**Results for crystals of space group P4/nmm: mean nearest-neighbour distance and density**

The following table contains calculated values of the mean nearest-neighbour distance and density for 11 crystals of space group P4/nmm. The calculations were performed in MACE 0.3.16 with MACE-MPA-0. The values of mean atomic mass were taken from the formulas and are not outputs of the calculations.

| crystal | mean atomic mass (u) | mean nearest-neighbour distance (Å) | density (g/cm³) |
|---|---|---|---|
| TaW | 182 | 2.79 | 17.724 |
| TaNb | 137 | 2.87 | 12.417 |
| AgMo | 102 | 2.70 | 9.811 |
| ZrCd | 102 | 3.13 | 7.572 |
| CeGa2Pd2 | 98 | 2.67 | 8.405 |
| LaSbSe2O | 87 | 2.56 | 5.948 |
| CeAsS | 82 | 2.84 | 6.272 |
| BaMgGe | 78 | 3.08 | 4.435 |
| CoNi | 59 | 2.48 | 8.924 |
| RbNaO | 41 | 2.38 | 2.995 |
| ScAlN2 | 25 | 2.01 | 4.046 |

The density ranges from 2.995 g/cm³ for RbNaO to 17.724 g/cm³ for TaW. A tendency is apparent: where the mean atomic mass is higher, the density is usually higher as well. This does not hold for LaSbSe2O and CoNi. The mean atomic mass is 87 u for LaSbSe2O and 59 u for CoNi, whereas the density is 5.948 g/cm³ for LaSbSe2O and 8.924 g/cm³ for CoNi, so that the density of LaSbSe2O is lower. Density is mean atomic mass over volume per atom, so LaSbSe2O can be less dense than CoNi while having heavier atoms. Its volume per atom of 24.3 Å³, against 10.9 Å³ for CoNi, explains the difference.